Below are lattice parameter c, mean nearest-neighbour distance and minimum direct gap of 11 crystals of space group I-42d that contain selenium. They come from r2SCAN calculations run in VASP 6.6.1.

```
crystal,c (Å),mean nearest-neighbour distance (Å),minimum direct gap (eV)
InAgSe2,11.882,2.621,0.4
GaCuSe2,11.099,2.415,0.6
B2SeC,8.443,1.775,1.1
SnSe2,10.515,2.548,1.7
CuBSe2,9.670,2.163,1.7
AlAgSe2,10.928,2.462,1.8
NaInSe2,10.684,2.666,2.0
KGaSe2,8.718,2.628,2.3
MgZnSe2,11.562,2.489,2.6
LiGaSe2,10.819,2.448,2.7
ZnBeSe2,10.722,2.298,3.2
```

Between the mean nearest-neighbour distance and the lattice parameter c, this table shows no clear connection.